Table of mean nearest-neighbour distance, density of states near the Fermi level and work function for films with (11-20) faces

The table below lists 19 films with (11-20) faces. For each crystal it gives the mean nearest-neighbour distance, density of states near the Fermi level and work function. All values were calculated with PBEsol in GPAW.

| crystal | crystal structure | film | mean nearest-neighbour distance (Å) | DOS within 0.2 eV of the Fermi level (states/eV per atom) | work function (eV) |
|---|---|---|---|---|---|
| RhRu(11-20) | WC type | 4.0 Å | 2.46 | 2.24 | 4.65 |
| Y2In(11-20) | P6_3/mmc | 8.0 Å | 3.15 | 1.30 | 3.63 |
| RuMo(11-20) | WC type | 5.5 Å | 2.57 | 1.17 | 4.42 |
| Al2Co(11-20) | P-3m1 | 4.1 Å | 2.38 | 0.88 | 4.25 |
| TiAl(11-20) | WC type | 10.0 Å | 2.73 | 0.83 | 3.51 |
| TaNbN(11-20) | P3m1 | 6.2 Å | 2.08 | 0.78 | 3.69 |
| TaVC(11-20) | P3m1 | 7.5 Å | 2.02 | 0.77 | 3.62 |
| ZnAu2Pd3(11-20) | – | 8 Å, Zn at the surface | 2.63 | 0.56 | 4.70 |
| VReB4(11-20) | P-6m2 | 5.7 Å | 1.83 | 0.56 | 4.49 |
| NbSi2B(11-20) | R3m | 7.8 Å | 2.21 | 0.53 | 4.39 |
| CoNiSi3Ge(11-20) | R3m | 3.8 Å | 2.30 | 0.51 | 4.68 |
| BaSi2(11-20) | P-3m1 | 4.0 Å | 2.69 | 0.47 | 3.35 |
| ZrB2(11-20) | – | 8 Å, Zr at the surface | 2.00 | 0.44 | 4.00 |
| VSiC2(11-20) | P3m1 | 4.7 Å | 1.85 | 0.39 | 4.64 |
| BaGa4Sn(11-20) | P3m1 | 4.8 Å | 2.77 | 0.35 | 3.65 |
| Na3N(11-20) | P6/mmm | 8.9 Å | 2.37 | 0.34 | 2.27 |
| AlCu(11-20) | WC type | 9.7 Å | 2.49 | 0.29 | 4.13 |
| Si3Ge3C2(11-20) | P3m1 | 8.4 Å | 2.06 | 0.27 | 4.47 |
| SrAl2Si2(11-20) | P-3m1 | 6.3 Å | 2.61 | 0.26 | 3.82 |

Let us start with the density of states near the Fermi level. RhRu(11-20) has the highest density of states near the Fermi level in the table, at 2.24 states/eV per atom. SrAl2Si2(11-20) has the lowest, at 0.26 states/eV per atom. We looked for a connection between the density of states near the Fermi level and the mean nearest-neighbour distance. In this table, none is clearly visible.